## Lattice parameter a, formation energy and density of crystals of space group R3 that contain sulfur

For 10 crystals of space group R3 that contain sulfur, the lattice parameter a, formation energy and density below were computed with PBE using CP2K 2026.2. No calculation is needed for the mean atomic mass: the formula gives it.

```
crystal     a (Å)  mean atomic mass (u)  formation energy (eV/atom)  density (g/cm³)
Pd4TeS7     8.630                  64.8                       −0.20            5.688
Pd4Te3S5    8.623                  80.7                       −0.20            6.541
Pd4Te7S     9.435                 112.6                       −0.27            7.523
AlGaIn2S6   6.431                  51.9                       −0.65            4.200
AlGa2InS6   6.304                  47.4                       −0.67            4.049
Li2TaVS6    6.257                  43.8                       −0.90            3.900
Na2TaNbS6   6.742                  51.2                       −0.95            3.870
LuAlGa2S6   6.336                  53.4                       −1.02            4.460
ScAlGaInS6  6.344                  44.9                       −1.02            3.716
Ca2ZrHfS6   6.824                  54.2                       −1.77            3.760
```

ScAlGaInS6 and Ca2ZrHfS6 have nearly the same density (3.716 g/cm³, 3.760 g/cm³) but clearly different formation energies (−1.02 eV/atom, −1.77 eV/atom). The formation energy mostly rises with the density: a higher density tends to come with a higher formation energy. The trend fails for LuAlGa2S6 against Li2TaVS6. With the higher density (4.460 g/cm³ against 3.900 g/cm³), LuAlGa2S6 has the lower formation energy (−1.02 eV/atom against −0.90 eV/atom). The 3 crystals that contain tellurium have a mean formation energy of −0.22 eV/atom, the others one of −1.00 eV/atom.